Crystals of space group F-43m that contain gold: net spin moment per atom, degree of spin polarisation near the Fermi level and density of states near the Fermi level

The table covers 6 crystals of space group F-43m that contain gold. Their net spin moment per atom, degree of spin polarisation near the Fermi level and density of states near the Fermi level were obtained from calculations with PBEsol in VASP.

| crystal | net moment per atom (μB) | degree of spin polarisation (%) | DOS within 0.2 eV of the Fermi level (states/eV per atom) |
|---|---|---|---|
| ErNi4Au | 0.62 | 62 | 2.100 |
| ErScGaAu | 0.65 | 67 | 1.758 |
| LaGdAu4 | 1.19 | 13 | 1.121 |
| ZnNiAuRh | 0.16 | 59 | 1.067 |
| MnNiAuGe | 1.01 | 11 | 0.585 |
| MnInNiAu | 1.00 | 30 | 0.570 |

Where the density of states near the Fermi level is higher, the degree of spin polarisation near the Fermi level is usually higher too. ErNi4Au and ErScGaAu do not follow this: ErNi4Au has the higher density of states near the Fermi level (2.100 states/eV per atom against 1.758 states/eV per atom), but its degree of spin polarisation near the Fermi level is lower (62 % against 67 %). The highest density of states near the Fermi level belongs to ErNi4Au and the lowest density of states near the Fermi level to MnInNiAu.